We calculated the work function and density of states near the Fermi level of 18 films with (110) faces with PBE, using GPAW. The results are summarized in the table. All geometries had been relaxed with LDA prior to the calculations reported here.

```
crystal              crystal structure                     film  work function (eV)  DOS within 0.2 eV of the Fermi level (states/eV per atom)
InIrBi(110)               half-Heusler                   11.4 Å               4.313                                                       0.54
AlRe2B2(110)                      Cmmm                   11.7 Å               4.833                                                       0.49
Si2Sn(110)                    I4_1/amd                    8.7 Å               4.617                                                       0.51
In(110)                            fcc                    9.8 Å               3.815                                                       0.59
Ba2SrMg3Sc3Cd3(110)                  –   8 Å, Ba at the surface               2.828                                                       1.00
Al2Ru(110)                antifluorite                   12.2 Å               4.404                                                       0.43
Fe2Co3Pt(110)                        –  12 Å, Pt at the surface               5.353                                                       0.79
HfAlAu4(110)                         –   9 Å, Hf at the surface               4.566                                                       0.43
MgAl2Ru3(110)                        –  12 Å, Mg at the surface               3.888                                                       1.04
SrMgScCd(110)                        –   8 Å, Sr at the surface               3.118                                                       1.21
W2Mo(110)                         Cmme                    5.1 Å               4.258                                                       1.04
HfC(110)                     rock salt                   19.4 Å               3.526                                                       0.25
Hf2Ta3(110)                       C2/m                    8.8 Å               4.022                                                       1.32
AlRu(110)                            –  12 Å, Al at the surface               4.713                                                       0.89
HfTiN2(110)                     P4/mmm                    8.7 Å               2.236                                                       0.45
MnGa(110)                       P4/mmm                   11.3 Å               4.451                                                       0.60
FeCo(110)                            –  12 Å, Fe at the surface               4.931                                                       0.65
ZrAl2Ru3(110)                        –  12 Å, Zr at the surface               4.344                                                       0.77
```

Knowing the work function of a crystal here says little about its density of states near the Fermi level.